**Volume per atom and elastic constant C12 of crystals of two elements**

Below are 18 crystals of two elements with their volume per atom and elastic constant C12. The values come from PET-OMAD-S calculations run in UPET 0.3.1. The mean atomic mass is taken from the formula of each crystal. It is not a result of the calculations.

\begin{tabular}{lrrr}
\hline
crystal & volume per atom (Å³) & mean atomic mass (u) & C12 (GPa) \\
\hline
SiO2 (Pa-3) & 7.4 & 20.03 & 173 \\
WO2 (rutile) & 11.0 & 71.95 & 305 \\
HfN (WC type) & 11.7 & 96.25 & 140 \\
AuC6 (P6/mmm) & 12.5 & 38.43 & 128 \\
CuMo (P4/mmm) & 13.4 & 79.75 & 172 \\
LiPt (WC type) & 13.4 & 101.01 & 124 \\
Ir2P (antifluorite) & 14.1 & 138.47 & 148 \\
Ge2C (Fd-3m) & 14.3 & 52.42 & 24 \\
SiP2 (Pa-3) & 15.3 & 30.01 & 70 \\
Ag2O (Pn-3m) & 17.4 & 77.25 & 87 \\
Zr2Fe (I4/mcm) & 17.9 & 79.43 & 119 \\
CdS (rock salt) & 19.7 & 72.23 & 49 \\
YF3 (ReO3 type) & 20.3 & 36.48 & 12 \\
Si5Ge7 (P3) & 21.5 & 54.07 & 45 \\
LiSb2 (Pa-3) & 22.9 & 83.49 & 68 \\
WSe3 (P4/nmm) & 32.4 & 105.19 & 56 \\
CsSb2 (cubic Laves) & 32.8 & 125.48 & 22 \\
CaLa (CsCl type) & 37.4 & 89.49 & 22 \\
\hline
\end{tabular}

As a rule here, the elastic constant C12 is lower in crystals whose volume per atom is larger. Not every crystal fits. LiSb2 has the larger volume per atom (22.9 Å³, against 14.3 Å³ for Ge2C) but the higher elastic constant C12 (68 GPa, against 24 GPa).

Ir2P and Ge2C have nearly the same volume per atom, 14.1 Å³ and 14.3 Å³, but clearly different elastic constants C12: 148 GPa and 24 GPa. The 3 crystals that contain oxygen have a mean elastic constant C12 of 188 GPa. For the others, the mean is 80 GPa. At one end of the elastic constant C12 column stands WO2 with 305 GPa. At the other end stands YF3 with 12 GPa.